Calculated values of formation energy and net spin moment per atom are given for 7 crystals that contain carbon. All calculations were carried out in VASP 6.6.1 at the PBE+U level.

| crystal | structure | formation energy (eV/atom) | net moment per atom (μB) |
|---|---|---|---|
| Ca5Mn4CO13 | Pm | −2.605 | 0.7 |
| EuRu2GeC | Cmcm | −0.247 | 1.4 |
| Gd2WBC | P4_2/mnm | −0.230 | 2.9 |
| Na2MnC2O6 | P2_1/c | −2.045 | 0.0 |
| Gd2Y6Rh5C12 | C2/m | −0.381 | 0.0 |
| CaFeCO4 | Cccm | −2.250 | 0.0 |
| EuRuC2 | Cmcm | 0.054 | 1.7 |

The formation energies range from −2.605 eV/atom for Ca5Mn4CO13 to 0.054 eV/atom for EuRuC2. In general, the net spin moment per atom is larger where the formation energy is higher. A counterexample is Na2MnC2O6, whose formation energy (−2.045 eV/atom) is higher than that of Ca5Mn4CO13 (−2.605 eV/atom) but whose net spin moment per atom (0.0 μB) is smaller than the value for Ca5Mn4CO13 (0.7 μB). Averaged over the 3 crystals that contain oxygen, the formation energy is −2.300 eV/atom. For the remaining crystals the mean is −0.201 eV/atom.